## Computed minimum direct gaps for crystals of two elements

This entry gives the calculated minimum direct gaps for 9 crystals of two elements, obtained with G0W0@PBE in VASP. The crystal structures come from an earlier relaxation with a different method, r2SCAN. The formula of each crystal fixes its mean atomic mass, so this column is not a calculated result.

```
crystal  structure  mean atomic mass (u)  minimum direct gap (eV)
Si5Sn       P2_1/m                 43.19                      0.8
SiGe          Pmna                 50.36                      1.0
Si2Sn         Imm2                 58.29                      1.1
GaP           R-3m                 50.35                      1.9
GaP       wurtzite                 50.35                      2.1
BaO      rock salt                 76.66                      3.3
SrSe     rock salt                 83.30                      4.2
HfO2        Pca2_1                 70.16                      6.3
CO2         P6_222                 14.67                      9.4
```

No crystal here exceeds CO2 in minimum direct gap (9.4 eV), and none falls below Si5Sn (0.8 eV). No clear pattern connects the mean atomic masses in this table with the minimum direct gaps. The mean minimum direct gap is 6.3 eV for the 3 crystals that contain oxygen and 1.9 eV for all other entries.